**Point defects in crystals that contain tungsten: calculated defect formation energy and maximum atomic spin moment**

Calculations with PBEsol in GPAW supply the defect formation energy and maximum atomic spin moment of 8 point defects in crystals that contain tungsten, and the table collects the results.

| crystal | crystal structure | defect | defect formation energy (eV) | max. spin moment of an atom (μB) |
|---|---|---|---|---|
| HfTi2WO8 | Cmm2 | Ti vacancy (site 1 of 2), cell of 23 atoms | 3.72 | 0.0 |
| Al5NiW2 | P4/mmm | W vacancy (next to 12 Al), cell of 31 atoms | 0.16 | 0.0 |
| Na2WO4 | spinel | Na vacancy, cell of 27 atoms | 5.10 | 0.1 |
| TaCo6W | P4/mmm | Co vacancy (next to 8 Co and 4 Ta), −3.6% biaxial strain in the (001) plane, cell of 31 atoms | 1.54 | 0.2 |
| W3MoO12 | P4 | W vacancy (site 3 of 3), cell of 31 atoms | 17.17 | 0.2 |
| CoWSi4 | P4/mmm | Co interstitial, cell of 25 atoms | -0.58 | 0.3 |
| NaTiWO4 | – | Na vacancy, sheet, cell of 27 atoms | 0.06 | 0.4 |
| WTe2 | – | W-on-Te antisite, sheet, cell of 36 atoms | 4.64 | 0.8 |

In this table, the defect formation energy and the maximum atomic spin moment show no clear relation to each other.

All defects are taken to be neutral, and the energies are given for atoms exchanged with the pure elements.